11 films that contain indium with their ionisation energy, electron affinity and band gap, calculated with optB88-vdW in CP2K 2026.2. Prior structure relaxation: PBEsol.

```
crystal            crystal structure                    film  ionisation energy (eV)  electron affinity (eV)  band gap (eV)
InBi(110)                zinc blende                   9.5 Å                     4.3                     4.0            0.2
Y4InN5(010)                     Immm                   7.3 Å                     3.7                     2.9            0.9
In5SbP4(100)                   I-4m2                   4.3 Å                     4.8                     3.8            1.0
Sc2AlIn2N5(010)                 Imm2                   9.1 Å                     4.5                     3.4            1.1
Al3GaIn2N6(10-10)                  –  9 Å, In at the surface                     5.4                     4.2            1.2
Al2InP3(100)                   I-4m2                   7.9 Å                     5.8                     4.4            1.4
AlInO3(10-10)               P6_3/mmc                   8.5 Å                     6.1                     4.7            1.4
Ga3In2As5(11-20)                 R3m                   4.1 Å                     5.2                     3.6            1.5
AlInSbAs(11-20)                  R3m                   4.3 Å                     5.3                     3.8            1.6
AgInTe2(11-20)                  R-3m                   4.2 Å                     5.5                     3.7            1.8
ScInO3(001)                     C2/m                  13.1 Å                     6.8                     4.1            2.8
```

The largest electron affinity belongs to AlInO3(10-10) at 4.7 eV, the smallest electron affinity to Y4InN5(010) at 2.9 eV. Ionisation energy and electron affinity tend to rise together in this table. For Ga3In2As5(11-20) the ionisation energy is higher than for InBi(110) (5.2 eV, 4.3 eV), but the electron affinity is smaller (3.6 eV, 4.0 eV). Crystals that contain nitrogen (3 of them) average 3.5 eV in electron affinity, against 4.0 eV for the others.